Point defects in crystals that contain antimony: change in volume per atom and distance to the site's neighbours

The 17 point defects in crystals that contain antimony in the table below are compared by their change in volume per atom and distance to the site's neighbours. Every entry is a calculated value, obtained with SevenNet-0 as implemented in SevenNet 0.13.0.

| crystal | crystal structure | defect | change in volume (%) | mean distance to neighbours (Å) |
|---|---|---|---|---|
| AlIn3B2Sb6 | C222 | Si-doped, cell of 24 atoms | -1.9 | 2.052 |
| In4SbAs3 | Amm2 | 8.33% Sn | 1.0 | 2.787 |
| Ga4SbAsP2 | R3m | Sn-doped, cell of 32 atoms | -0.3 | 2.597 |
| AlSb | zinc blende | Cd-doped, cell of 54 atoms | 0.5 | 2.816 |
| AlGa3In2Sb6 | Pmm2 | Te-doped, cell of 24 atoms | 0.9 | 2.859 |
| AlIn2SbAs2 | P3m1 | Ge-doped, cell of 24 atoms | 1.2 | 2.718 |
| FeSb | Cmcm | Si-doped, cell of 32 atoms | -1.7 | 2.360 |
| In4SbAsP2 | R3m | 25% Sn | 2.3 | 2.771 |
| AlGaSbP | Cm | Ni-doped, −1.5% biaxial strain in the (10-10) plane, cell of 36 atoms | -1.2 | 2.326 |
| InSb | wurtzite | S-doped, cell of 36 atoms | -1.1 | 2.707 |
| CrSb2 | I4/mcm | Sn-doped, cell of 24 atoms | -0.2 | 2.909 |
| NiSbS | P2_13 | 25% Pb | 1.9 | 2.748 |
| Ga4SbAs3 | P3m1 | Ge-doped, cell of 32 atoms | 0.3 | 2.588 |
| Al5SbAs4 | I-4 | Si-doped, cell of 40 atoms | -1.1 | 2.448 |
| Ga3In2SbAs4 | R3m | 16.7% Cd | 0.0 | 2.647 |
| Al2SbAs | R3m | Si-doped, cell of 28 atoms | -0.6 | 2.540 |
| Ga3SbAsP | P3m1 | Se-doped, cell of 24 atoms | -1.7 | 2.550 |

Of all the entries, Sn-doped CrSb2 shows the largest distance to the site's neighbours and Si-doped AlIn3B2Sb6 the smallest: 2.909 Å against 2.052 Å. Crystals with a larger change in volume per atom tend, on the whole, to have a larger distance to the site's neighbours as well. One departure from the rule concerns Ge-doped AlIn2SbAs2 and Sn-doped CrSb2. Although Ge-doped AlIn2SbAs2 has the larger change in volume per atom (1.2 %, compared with -0.2 %), its distance to the site's neighbours of 2.718 Å is smaller than the 2.909 Å of Sn-doped CrSb2.